### Calculated elastic constant C33 and refractive index for crystals of space group I4/mmm

Calculated values of the elastic constant C33 and refractive index for 7 crystals of space group I4/mmm are collected in the table. The calculations used PBEsol in Quantum ESPRESSO.

| crystal | C33 (GPa) | long-wavelength refractive index |
|---|---|---|
| K2HgO2 | 102.99 | 1.78 |
| Zn2CdBr4F2 | 119.98 | 1.94 |
| Zn3Br4F2 | 120.26 | 1.91 |
| Li2GeN2 | 145.76 | 2.09 |
| Li2SiN2 | 151.07 | 2.12 |
| SrC2 | 196.27 | 1.93 |
| Al2GaN3 | 415.60 | 2.45 |

The elastic constant C33 ranges from 102.99 GPa for K2HgO2 to 415.60 GPa for Al2GaN3. On the whole, the elastic constant C33 is higher where the refractive index is higher. Compare Li2GeN2 with SrC2. The refractive index of Li2GeN2 is higher (2.09 against 1.93), while its elastic constant C33 is lower (145.76 GPa against 196.27 GPa). A mean elastic constant C33 of 237.48 GPa is found for the 3 crystals that contain nitrogen, and one of 134.88 GPa for the others.